This table holds calculated bulk modulus and Fermi velocity for 13 crystals of two elements. The method is optB88-vdW, and the program is CP2K.

| crystal | structure | bulk modulus (GPa) | mean Fermi velocity (×10⁵ m/s) |
|---|---|---|---|
| RuSe2 | CdI2 type | 57.37 | 2.48 |
| YZn | CsCl type | 62.29 | 2.88 |
| ScAg | CsCl type | 83.27 | 4.09 |
| Hf2Pd | I4/mmm | 138.95 | 4.60 |
| TiMo | Cmmm | 179.61 | 4.63 |
| TaN | NiAs type | 328.64 | 4.73 |
| YPb3 | Cu3Au type | 45.77 | 6.11 |
| AlP | rock salt | 96.72 | 6.22 |
| WMo | CsCl type | 282.81 | 6.37 |
| WP | WC type | 231.53 | 6.51 |
| TaC | zinc blende | 226.24 | 6.91 |
| OsO3 | ReO3 type | 234.93 | 6.91 |
| NbC | rock salt | 297.56 | 7.85 |

- Crystals with a higher Fermi velocity mostly have a higher bulk modulus too.
- TaC and TaN go against this. TaC has the higher Fermi velocity, 6.91 ×10⁵ m/s to 4.73 ×10⁵ m/s, while its bulk modulus of 226.24 GPa is lower than the 328.64 GPa of TaN.
- The Fermi velocity ranges from 2.48 ×10⁵ m/s for RuSe2 up to 7.85 ×10⁵ m/s for NbC.